Calculated net spin moment per atom and density of states near the Fermi level for crystals that contain cobalt

Below, the net spin moment per atom and density of states near the Fermi level of 7 crystals that contain cobalt are shown. These values were obtained from PBE calculations in FLEUR. Relaxation of the structures was done beforehand, with PBEsol. No calculation gives the mean atomic mass. It is read from the formula.

| crystal | structure | net moment per atom (μB) | mean atomic mass (u) | DOS within 0.2 eV of the Fermi level (states/eV per atom) |
|---|---|---|---|---|
| FeCo | WC type | 0.000 | 57 | 1.72 |
| Co2NiAg | Pmm2 | 0.990 | 71 | 1.12 |
| Al3CoNiIr | P3m1 | 0.090 | 65 | 0.61 |
| In2Co2NiAu | P3m1 | 0.293 | 101 | 0.79 |
| Co3Se4 | C2/m | 0.028 | 70 | 0.76 |
| TiCo2Ag | P4/mmm | 0.205 | 68 | 0.63 |
| Co3Rh3Ru2 | P3m1 | 0.750 | 86 | 1.22 |

Of all entries, the net spin moment per atom of Co2NiAg is largest (0.990 μB). That of FeCo is smallest (0.000 μB). The net spin moment per atom and the mean atomic mass tend to rise together. A larger net spin moment per atom is mostly found with a higher mean atomic mass. One exception is Co2NiAg compared with In2Co2NiAu: Co2NiAg has the larger net spin moment per atom of the two (0.990 μB against 0.293 μB), yet its mean atomic mass is lower (71 u against 101 u).